# Table of effective hole mass, effective electron mass and band gap for crystals that contain aluminium

This table collects calculated values of effective hole mass, effective electron mass and band gap for 9 crystals that contain aluminium. The calculations used MS2 as implemented in VASP 6.6.1. The crystal structures had been relaxed beforehand with a different method, PBEsol. The mean atomic mass in the table comes from the chemical formula, not from the calculations.

```json
[
  {"crystal": "Sc2AlBN4", "structure": "Pm", "hole mass (mₑ)": 1.95, "electron mass (mₑ)": 0.49, "mean atomic mass (u)": 23, "band gap (eV)": 0.470},
  {"crystal": "ScAlO3", "structure": "R3c", "hole mass (mₑ)": 1.08, "electron mass (mₑ)": 3.51, "mean atomic mass (u)": 24, "band gap (eV)": 5.306},
  {"crystal": "Sc2AlGaO6", "structure": "R3", "hole mass (mₑ)": 1.57, "electron mass (mₑ)": 2.50, "mean atomic mass (u)": 28, "band gap (eV)": 4.883},
  {"crystal": "Y2AlBN4", "structure": "Pm", "hole mass (mₑ)": 1.51, "electron mass (mₑ)": 0.52, "mean atomic mass (u)": 34, "band gap (eV)": 0.494},
  {"crystal": "AlGa4InN6", "structure": "P3m1", "hole mass (mₑ)": 0.59, "electron mass (mₑ)": 0.16, "mean atomic mass (u)": 42, "band gap (eV)": 1.101},
  {"crystal": "La2ScAlO6", "structure": "Cm", "hole mass (mₑ)": 2.45, "electron mass (mₑ)": 0.64, "mean atomic mass (u)": 45, "band gap (eV)": 3.355},
  {"crystal": "ScAlBi2O6", "structure": "R3", "hole mass (mₑ)": 1.01, "electron mass (mₑ)": 1.10, "mean atomic mass (u)": 59, "band gap (eV)": 1.868},
  {"crystal": "Al7GaSb4As4", "structure": "Cm", "hole mass (mₑ)": 0.26, "electron mass (mₑ)": 0.17, "mean atomic mass (u)": 65, "band gap (eV)": 0.806},
  {"crystal": "AlIn2SbAs2", "structure": "P3m1", "hole mass (mₑ)": 0.08, "electron mass (mₑ)": 0.03, "mean atomic mass (u)": 88, "band gap (eV)": 0.296}
]
```

Where the effective electron mass is larger, the band gap is usually larger too. Compare Sc2AlBN4 with AlGa4InN6. The effective electron mass is 0.49 mₑ for Sc2AlBN4 and 0.16 mₑ for AlGa4InN6. The band gap, however, is 0.470 eV for Sc2AlBN4 and 1.101 eV for AlGa4InN6, so it is smaller for Sc2AlBN4. For the 4 crystals that contain oxygen, the mean band gap is 3.853 eV. It is 0.633 eV for all other crystals. Whether each of these crystals can actually be made is not settled by such calculations. Some are known only on paper.